**Point defects in crystals that contain oxygen, calculated maximum gap near the Fermi level and maximum atomic spin moment**

Calculated with PBE in GPAW 26.7.0: maximum gap near the Fermi level and maximum atomic spin moment for 11 point defects in crystals that contain oxygen. Structures were relaxed beforehand with PBEsol.

```
crystal  crystal structure                                                                 defect  max. gap near the Fermi level (eV)  max. spin moment of an atom (μB)
LiO                  P-62m                                              N-doped, cell of 36 atoms                                 1.0                              0.22
MgZn2O3             Cmc2_1                                                                16.7% N                                 1.3                              0.21
GeO2              P4_12_12                                           Ge vacancy, cell of 23 atoms                                 1.5                              0.60
SnSiO4             P-42_1m                                             Nb-doped, cell of 24 atoms                                 1.8                              0.72
TiO2              I4_1/amd  Ti vacancy, +2.4% biaxial strain in the (001) plane, cell of 23 atoms                                 2.0                              0.36
Li4GeO4               Cmcm                                             Sb-doped, cell of 36 atoms                                 2.2                              0.16
Si3GeO8                 C2                             Si vacancy (site 1 of 2), cell of 23 atoms                                 2.7                              0.56
ZrO2              P4_2/nmc                                             Bi-doped, cell of 24 atoms                                 2.9                              0.17
ZrHf3O8               Pmm2                                             Ta-doped, cell of 24 atoms                                 3.9                              0.65
SiO2                  C2/c                                                                8.33% N                                 4.0                              0.28
LiBO2               P2_1/c                                            B vacancy, cell of 31 atoms                                 4.6                              0.61
```

Maximum gap near the Fermi level spans from 1.0 eV for N-doped LiO to 4.6 eV for the B vacancy in LiBO2. Between maximum gap near the Fermi level and maximum atomic spin moment the table shows no evident link.